The table lists the density of states near the Fermi level, change in volume per atom and distance to the site's neighbours of 21 point defects in crystals that contain arsenic, calculated with PBE in VASP.

| crystal | crystal structure | defect | DOS within 0.4 eV of the Fermi level (states/eV per atom) | change in volume (%) | mean distance to neighbours (Å) |
|---|---|---|---|---|---|
| Na4ZnFe3As4 | Pmm2 | 25% Pb | 0.61 | 6.38 | 2.774 |
| Ga2In2SbAs3 | R3m | 25% Sn | 0.14 | 4.48 | 2.767 |
| BeGeAs2 | R3m | Bi-doped, cell of 28 atoms | 0.12 | 2.92 | 2.765 |
| AlGa3As2N2 | P3m1 | Sn-doped, cell of 32 atoms | 0.13 | 2.72 | 2.142 |
| ZrAs | P6_3/mmc | Sn-doped, cell of 32 atoms | 0.37 | 1.24 | 2.919 |
| GaInSbAs | P3m1 | Pb-doped, cell of 32 atoms | 0.13 | 1.24 | 2.875 |
| LaPd2As2 | I4/mmm | Au-doped, cell of 25 atoms | 0.38 | 1.10 | 2.657 |
| TaNbAsP | Cm | 16.7% Zr, −0.75% biaxial strain in the (010) plane | 0.29 | 0.82 | 2.633 |
| PdAs2 | Pa-3 | Se-doped, cell of 24 atoms | 0.29 | 0.51 | 2.550 |
| Al5InAs6 | P-3m1 | Ge-doped, cell of 36 atoms | 0.33 | 0.37 | 2.710 |
| LaIr2As2 | P4/nmm | Ga-doped, cell of 30 atoms | 0.52 | 0.29 | 2.595 |
| Mn2As | P4/nmm | Ge-doped, cell of 24 atoms | 0.68 | 0.22 | 2.526 |
| InPt5As | P4/mmm | Sn-doped, cell of 28 atoms | 0.28 | 0.21 | 2.876 |
| Al5GaAs2N4 | P3m1 | C-doped, cell of 48 atoms | 0.11 | 0.20 | 1.977 |
| ZrZn4As2P2 | P4/mmm | 12.5% Ge | 0.19 | -0.38 | 2.612 |
| NbAs | WC type | W-doped, cell of 36 atoms | 0.28 | -0.44 | 2.608 |
| AlGa3Sb3As | P3m1 | 8.33% Se | 0.12 | -0.64 | 2.664 |
| GaInAsN | R3m | 14.3% C | 0.25 | -0.88 | 2.155 |
| W2As3 | C2/m | 8.33% Si | 0.41 | -0.98 | 2.564 |
| LiFeAs | P4/nmm | 25% Zn | 0.60 | -1.04 | 2.719 |
| In4Sb2AsP | R3m | 6.25% Si, −0.5% biaxial strain in the (0001) plane | 0.13 | -1.05 | 2.497 |

Of all entries, the highest density of states near the Fermi level belongs to Ge-doped Mn2As (0.68 states/eV per atom) and the lowest density of states near the Fermi level to C-doped Al5GaAs2N4 (0.11 states/eV per atom). In these crystals, the density of states near the Fermi level and the distance to the site's neighbours do not appear to be related in any clear way. The mean density of states near the Fermi level is 0.15 states/eV per atom for the 6 crystals that contain gallium and 0.37 states/eV per atom for all other crystals in the table.